### Density of states near the Fermi level and mean nearest-neighbour distance of crystals of three elements

For 17 crystals of three elements, the table gives the density of states near the Fermi level and mean nearest-neighbour distance. These values come from calculations with PBEsol, carried out in VASP. Unlike the other columns, the mean atomic mass needs no calculation beyond the chemical formula.

| crystal | DOS within 0.2 eV of the Fermi level (states/eV per atom) | mean atomic mass (u) | mean nearest-neighbour distance (Å) |
|---|---|---|---|
| TiTaC2 (P-4m2) | 0.4 | 63 | 2.0511 |
| Ni4BC (I422) | 0.5 | 43 | 2.0872 |
| TiNbN2 (C2/m) | 0.4 | 42 | 2.1098 |
| ZnRuAs2 (R3m) | 0.7 | 79 | 2.3590 |
| EuMn2P2 (P-3m1) | 0.9 | 65 | 2.3690 |
| LiPtSi (half-Heusler) | 0.4 | 77 | 2.4554 |
| ZnAl4Ni (I422) | 0.4 | 39 | 2.5138 |
| Ga2FeAu (P4/mmm) | 0.5 | 98 | 2.5473 |
| CuAuSb (P4/nmm) | 0.3 | 127 | 2.6109 |
| FeCo2Au4 (R-3m) | 1.1 | 137 | 2.6710 |
| NdAu2Ge2 (I4/mmm) | 1.3 | 137 | 2.6740 |
| Sr2Al5Ga3 (P2) | 0.2 | 52 | 2.7332 |
| NbPt2Mo (Pmm2) | 0.5 | 145 | 2.7476 |
| ScZrPt4 (F-43m) | 0.7 | 153 | 2.7744 |
| Al4Bi3Sb (I4mm) | 0.2 | 107 | 2.8112 |
| NaHgBr3 (cubic perovskite) | 0.2 | 93 | 2.9690 |
| CaPbBi2 (P4/mmm) | 0.6 | 166 | 3.4314 |

The mean atomic mass and the mean nearest-neighbour distance tend to move together. A higher mean atomic mass usually comes with a larger mean nearest-neighbour distance, but not in every case. One exception is FeCo2Au4 compared with NaHgBr3. Although the mean atomic mass of FeCo2Au4 is higher, at 137 u against 93 u, its mean nearest-neighbour distance of 2.6710 Å is smaller than the 2.9690 Å of NaHgBr3. Of all the crystals listed, CaPbBi2 has the largest mean nearest-neighbour distance (3.4314 Å) and TiTaC2 the smallest (2.0511 Å).